**Data for crystals of three elements: density of states near the Fermi level, mean nearest-neighbour distance and density**

Below are 11 crystals of three elements with their density of states near the Fermi level, mean nearest-neighbour distance and density. All values are calculated, with optB88-vdW in CP2K.

```
crystal    structure  DOS within 0.2 eV of the Fermi level (states/eV per atom)  mean nearest-neighbour distance (Å)  density (g/cm³)
CaSiTe3          R3m                                                       0.76                               2.9383              4.9
Ba2Bi2Te5      P-3m1                                                       1.14                               3.2954              6.1
Ti3NbGe2        I4mm                                                       0.79                               2.6524              6.4
TaNbN2          Pmm2                                                       0.08                               2.2292             11.4
TaVC2         P4/mmm                                                       0.52                               2.1674             10.4
ZrWN2           R-3m                                                       0.49                               2.2105             11.4
ZrWSe4          P2/m                                                       0.58                               2.6156              7.0
Al2NiRu      Heusler                                                       0.42                               2.5553              6.9
TiMoN         I4_1md                                                       0.77                               2.0770              7.2
TaNbP2          Pmm2                                                       0.24                               2.5515              8.6
SiGe2Pb         P3m1                                                       0.20                               2.5304              5.8
```

Where the density is higher, the mean nearest-neighbour distance tends to be smaller. One deviation concerns TaNbN2 and TiMoN: with 11.4 g/cm³ against 7.2 g/cm³, TaNbN2 has the higher density, yet its mean nearest-neighbour distance, 2.2292 Å, is larger than the 2.0770 Å of TiMoN. Compared with SiGe2Pb, ZrWSe4 is also out of line. Its density is higher (7.0 g/cm³ against 5.8 g/cm³), whereas its mean nearest-neighbour distance is larger (2.6156 Å against 2.5304 Å). No crystal here has a mean nearest-neighbour distance above that of Ba2Bi2Te5 (3.2954 Å) or below that of TiMoN (2.0770 Å).